## Crystals of two elements, calculated birefringence and minimum direct gap

7 crystals of two elements. Columns: birefringence and minimum direct gap. Values calculated with PBE, run in VASP. Crystal structures were relaxed with PBEsol before these calculations.

```
crystal	structure	birefringence, extraordinary less ordinary index	minimum direct gap (eV)
AlN	wurtzite	0.0539	4.193
BN	wurtzite	0.0372	8.304
MgTe	wurtzite	0.0256	2.503
BeF2	P3_121	0.0030	8.557
CdF2	P3_121	0.0026	2.253
BP	zinc blende	0.0000	3.418
CsBr	CsCl type	0.0000	4.657
```

The table gives no clear link between birefringence and minimum direct gap.